### Values of formation energy, mean nearest-neighbour distance and density of states near the Fermi level in a set of crystals of four elements

The table lists the formation energy, mean nearest-neighbour distance and density of states near the Fermi level of 13 crystals of four elements, calculated with vdW-DF-cx in SIESTA 5.4.2. The listed mean atomic mass derives from composition alone, not from the calculations.

| crystal | structure | formation energy (eV/atom) | mean atomic mass (u) | mean nearest-neighbour distance (Å) | DOS within 0.2 eV of the Fermi level (states/eV per atom) |
|---|---|---|---|---|---|
| AlFeBi2O6 | C2/m | -1.77 | 60 | 2.003 | 0.3 |
| AlIrBi2O6 | P4/mmm | -1.54 | 73 | 2.079 | 0.3 |
| ZrNbPb2O6 | I4mm | -2.51 | 69 | 2.171 | 0.4 |
| Zr2HfCN2 | I4/mmm | -1.86 | 67 | 2.285 | 0.3 |
| NiPdIr2Ge4 | Pm | -0.31 | 105 | 2.446 | 0.2 |
| ZnSn2SeS2 | Imm2 | -0.40 | 74 | 2.509 | 0.1 |
| ZrHf3Si3Ge | Pm | -0.85 | 98 | 2.591 | 0.3 |
| Ag2SnPbS5 | P3m1 | -0.32 | 78 | 2.653 | 0.6 |
| Mg2CdSn2S5 | I4/mmm | -1.01 | 56 | 2.668 | 0.1 |
| TaNbTe3S | P3m1 | -0.57 | 115 | 2.703 | 1.1 |
| InCuAgRu | Pmmm | 0.19 | 97 | 2.732 | 0.8 |
| HfNbTe3S | P3m1 | -0.79 | 114 | 2.742 | 0.6 |
| Sr2InCdHg4 | R-3m | -0.50 | 151 | 3.163 | 0.4 |

Sr2InCdHg4 has the largest mean nearest-neighbour distance (3.163 Å) and AlFeBi2O6 the smallest mean nearest-neighbour distance (2.003 Å). Crystals with a higher mean atomic mass tend to have a larger mean nearest-neighbour distance as well. The trend does not hold for AlIrBi2O6 and Mg2CdSn2S5, among others: AlIrBi2O6 has the higher mean atomic mass of the two (73 u against 56 u) but a smaller mean nearest-neighbour distance (2.079 Å against 2.668 Å). Such calculations leave open whether all of these crystals can be made. Several are so far only on paper.